# Crystals that contain cerium: volume per atom and elastic constant C33

For 20 crystals that contain cerium, volume per atom and elastic constant C33 were calculated with SevenNet-l3i5 using SevenNet. The results are given below.

| crystal | structure | volume per atom (Å³) | C33 (GPa) |
|---|---|---|---|
| Ce3ZrO8 | P4/mmm | 13.008 | 358.86 |
| KCeRu2O6 | P4/mmm | 12.401 | 320.64 |
| Ce2TiAlO6 | P4/mmm | 11.500 | 302.32 |
| CeNO4 | I4_1/amd | 11.988 | 260.04 |
| Ce2TiO6 | P-3m1 | 12.218 | 257.71 |
| CeSnO4 | I4_1/amd | 15.473 | 249.09 |
| Ba2CeNbO6 | P4/mmm | 16.259 | 229.72 |
| Ce2SnO6 | P-3m1 | 12.924 | 226.19 |
| Ce2CuO4 | I4/mmm | 13.456 | 200.03 |
| CeAl2Ir2 | I4/mmm | 18.419 | 197.02 |
| Ce2AuO4 | I4/mmm | 14.723 | 173.12 |
| CeNi2SiGe | I4mm | 16.081 | 171.24 |
| CeGa2Ir2 | I4/mmm | 18.526 | 168.57 |
| Ce2LuYO6 | P3m1 | 14.453 | 134.12 |
| BaCeO2F2 | R3m | 16.971 | 122.16 |
| LaCeTa2SeS | P4mm | 25.166 | 96.84 |
| LaCeTa2Se2 | P4mm | 26.099 | 96.69 |
| LaCeTa2S2 | P4mm | 23.964 | 93.59 |
| Ce2LuScO6 | P3m1 | 13.999 | 93.29 |
| LaCeTa2Te2 | P4mm | 29.616 | 81.60 |

- In general, where the elastic constant C33 is higher, the volume per atom is smaller.
- The tendency does not hold for CeAl2Ir2 compared with Ce2LuScO6. Although the elastic constant C33 of CeAl2Ir2 is higher (197.02 GPa against 93.29 GPa), its volume per atom, 18.419 Å³, is larger than the 13.999 Å³ of Ce2LuScO6.
- Another exception occurs for Ba2CeNbO6 relative to Ce2LuYO6. Elastic constant C33: 229.72 GPa for Ba2CeNbO6, 134.12 GPa for Ce2LuYO6, so the elastic constant C33 of Ba2CeNbO6 is higher. Volume per atom: 16.259 Å³ for Ba2CeNbO6, 14.453 Å³ for Ce2LuYO6, so the volume per atom of Ba2CeNbO6 is larger.
- Of all entries, Ce3ZrO8 has the highest elastic constant C33, 358.86 GPa, and LaCeTa2Te2 the lowest, 81.60 GPa.
- For the subset of 4 crystals that contain lanthanum, the average elastic constant C33 is 92.18 GPa. The complementary subset averages 216.51 GPa.